Using UPET 0.3.1 with PET-OMat-S, the density and mean nearest-neighbour distance were calculated for 7 crystals of three elements. The table shows the results. The mean atomic mass is not a result of the calculations. It follows directly from the formula.

```
crystal           density (g/cm³)  mean atomic mass (u)  mean nearest-neighbour distance (Å)
AlCoO3 (R-3)                  5.1                    27                                 1.88
MoTeO6 (P4/mbm)               4.9                    40                                 1.91
Mn2P2O7 (C2/m)                3.6                    26                                 1.66
SiSn2C3 (Cm)                  4.8                    50                                 1.89
ZnWSe4 (Pnc2)                 7.1                    94                                 2.50
Ti2SeS (P2_1/c)               5.2                    52                                 2.47
Al3InN4 (I4/mmm)              5.4                    31                                 2.05
```

A larger mean nearest-neighbour distance mostly goes with a higher density in this table. MoTeO6 goes against this tendency. Its mean nearest-neighbour distance is larger than that of AlCoO3 (1.91 Å against 1.88 Å), yet its density, 4.9 g/cm³, is lower than the 5.1 g/cm³ of AlCoO3.

The density ranges from 3.6 g/cm³ for Mn2P2O7 to 7.1 g/cm³ for ZnWSe4. Splitting the table, the 3 crystals that contain oxygen give a mean density of 4.5 g/cm³ and the remaining ones 5.6 g/cm³. ZnWSe4 and Ti2SeS have nearly the same mean nearest-neighbour distance (2.50 Å and 2.47 Å), but clearly different values of density: 7.1 g/cm³ and 5.2 g/cm³.